Summary of lattice parameter b, density and lattice parameter a in crystals of space group Imma that contain copper

Below are lattice parameter b, density and lattice parameter a of 10 crystals of space group Imma that contain copper, all computed with SevenNet-0 using SevenNet 0.13.0. These calculations say nothing about whether all of the crystals can be made. Some are known only on paper.

```
crystal    b (Å)  density (g/cm³)  a (Å)
TiCrCuS4   7.139             3.92  6.985
Li2NiCuO4  5.643             4.62  5.596
CoCu2S4    6.785             4.65  6.731
MgZnCu     5.057             5.52  5.080
LiCuAg     5.691             5.84  4.899
LiCuPd     5.450             6.33  4.863
InCuSnO4   6.462             6.43  6.123
LiCuAu     5.533             8.88  4.918
NbCoCu     4.712             9.06  4.927
SrCuPt     5.569             9.81  5.424
```

The largest lattice parameter b belongs to TiCrCuS4 (7.139 Å), the smallest to NbCoCu (4.712 Å). Crystals whose lattice parameter a is larger tend to have a larger lattice parameter b as well. Compared with LiCuAg, MgZnCu has a larger lattice parameter a (5.080 Å, 4.899 Å) and still a smaller lattice parameter b (5.057 Å, 5.691 Å).